Calculated values of band gap, density and volume per atom: crystals of space group Pm

This entry collects band gap, density and volume per atom for 9 crystals of space group Pm. The values come from r2SCAN calculations carried out in the unnamed code.

| crystal | band gap (eV) | density (g/cm³) | volume per atom (Å³) |
|---|---|---|---|
| TaNbW2O8 | 0.000 | 9.358 | 11.38 |
| Sc4GaInN6 | 1.438 | 5.498 | 11.29 |
| ZrHfTi2Si4 | 0.000 | 6.162 | 16.10 |
| Ga4SeS3 | 2.062 | 3.974 | 23.71 |
| Zn3HgS4 | 1.566 | 5.180 | 21.04 |
| HfSiSn2O8 | 2.701 | 7.126 | 11.11 |
| Y2ScGaN4 | 2.008 | 4.736 | 15.28 |
| Ti4Pt3RuSi8 | 0.000 | 7.386 | 15.49 |
| Hf4Ti3IrSi8 | 0.000 | 8.445 | 15.66 |

Crystals that contain titanium, of which there are 3, have a mean band gap of 0.000 eV. The rest average 1.629 eV. Where the density is higher, the band gap is usually smaller, although the relation is not strict. HfSiSn2O8 does not follow this pattern: its density is higher than that of Zn3HgS4 (7.126 g/cm³ against 5.180 g/cm³), yet its band gap is larger (2.701 eV against 1.566 eV).